For 6 crystals of space group Fmmm the table gives volumes per atom. The numbers were calculated with PBE, run in VASP 6.6.1. The mean atomic mass is not a calculated result. It follows directly from the formula. The volumes come from PBE, which usually puts them slightly above measured values. As a result, densities are slightly too low.

| crystal | mean atomic mass (u) | volume per atom (Å³) |
|---|---|---|
| Ti2MoGe6 | 69.7 | 15.99 |
| Ni3Cu2 | 60.6 | 11.29 |
| Sc | 45.0 | 25.15 |
| Sr2NbH4 | 38.9 | 17.71 |
| Na | 23.0 | 38.71 |
| Li | 6.9 | 20.14 |

Looking at volume per atom, the range runs from 11.29 Å³ for Ni3Cu2 up to 38.71 Å³ for Na. Volume per atom and mean atomic mass roughly move against each other: where the volume per atom is larger, the mean atomic mass is mostly lower. Take Ti2MoGe6 and Ni3Cu2: the volume per atom is larger for Ti2MoGe6 (15.99 Å³ against 11.29 Å³), but the mean atomic mass is higher (69.7 u against 60.6 u).